We report the substitution energy, change in volume per atom and distance to the site's neighbours of 10 antimony-doped crystals. All values were computed with PBE in VASP.

```
crystal     crystal structure                                                               defect  substitution energy (eV)  change in volume (%)  mean distance to neighbours (Å)
Au4PbBi                 I-4m2  Sb-doped, −0.8% biaxial strain in the (001) plane, cell of 24 atoms                      0.27                 -0.33                            3.374
Cd2TeSe                   R3m                                           Sb-doped, cell of 28 atoms                      2.12                  1.12                            2.791
Pt4Si3Ge                   Pm                                           Sb-doped, cell of 32 atoms                      1.16                  2.54                            2.782
Re3MoTe4S4                R3m                                           Sb-doped, cell of 24 atoms                      0.42                  0.51                            2.775
HfTiSi2                P2_1/m                                           Sb-doped, cell of 32 atoms                      2.08                  2.17                            2.771
W2MoSi4Ge2                 Cm                                           Sb-doped, cell of 27 atoms                      1.58                  2.11                            2.750
Mg2ZnCdS4               I-42m  Sb-doped, +1.2% biaxial strain in the (001) plane, cell of 32 atoms                      3.39                  3.08                            2.733
ZrHfTi2Si8                 Cm                                           Sb-doped, cell of 24 atoms                      1.74                  3.20                            2.702
Si2GeSn                  P3m1                                           Sb-doped, cell of 36 atoms                      0.37                  0.24                            2.640
SiSnC                    P3m1                                           Sb-doped, cell of 24 atoms                      1.31                  0.38                            2.221
```

The table gives no clear link between the distance to the site's neighbours and the substitution energy.

We consider neutral defects only. Their energies assume exchange of atoms with the pure elements.